Crystals of space group C2/m: effective electron mass, formation energy and minimum direct gap

Using CP2K with PBEsol, we calculated the effective electron mass, formation energy and minimum direct gap for 7 crystals of space group C2/m. The table shows what came out.

```
crystal	electron mass (mₑ)	formation energy (eV/atom)	minimum direct gap (eV)
TiGe3O8	1.2	-1.9847	1.835
Pb2SO5	0.5	-1.4085	2.993
MgAs2O6	0.4	-1.3596	2.278
ZrGe3O8	0.3	-2.0282	1.784
HfGe3O8	0.3	-2.0960	1.819
MgSnO3	0.3	-1.9165	1.477
KHgSe	0.2	-0.6747	0.742
```

The largest effective electron mass belongs to TiGe3O8 (1.2 mₑ). The smallest effective electron mass belongs to KHgSe (0.2 mₑ). The effective electron mass and the minimum direct gap mostly rise together here. Not every pair fits. TiGe3O8 has an effective electron mass of 1.2 mₑ and Pb2SO5 one of 0.5 mₑ, so the effective electron mass of TiGe3O8 is larger, but the minimum direct gap of TiGe3O8 is smaller: 1.835 eV, compared with 2.993 eV for Pb2SO5.